## Computed volume per atom and formation energy for crystals that contain samarium

This memo covers 13 crystals that contain samarium. Their volume per atom and formation energy come from PBE calculations run in VASP and are given in the table that follows. The mean atomic mass in the table is not a calculated result. It follows directly from the formula.

```
crystal,structure,volume per atom (Å³),formation energy (eV/atom),mean atomic mass (u)
SmCoSn2,Cmcm,22.3,-0.46,111.68
Sr2SmIn,Heusler,38.2,-0.09,110.11
SmCo4Sb12,Im-3,22.9,-0.23,108.66
SmCrGe,Pnma,21.1,-0.38,91.66
SmCd2Co4,Fmmm,17.3,0.13,87.27
NdSmMn4Ge4,P4/mmm,17.5,-0.47,80.49
Sm2Mn10Ir,I4/mmm,16.1,0.15,80.18
SmY2Fe2Co7,R-3m,14.9,-0.15,71.03
Sm6Ni16P7,Fm-3m,14.0,-0.64,70.97
SmCo4Ni5Ge4,I4/mcm,13.2,-0.33,69.29
SmV10Mo2,Immm,15.5,0.17,65.51
Sm2Co12Ni9B6,Fm-3m,10.6,-0.23,55.21
Sm2Al9Co3,Cmcm,16.2,-0.54,51.45
```

Of the crystals listed, SmV10Mo2 has the highest formation energy (0.17 eV/atom) and Sm6Ni16P7 has the lowest formation energy (-0.64 eV/atom). No clear trend links formation energy to mean atomic mass in this set of crystals.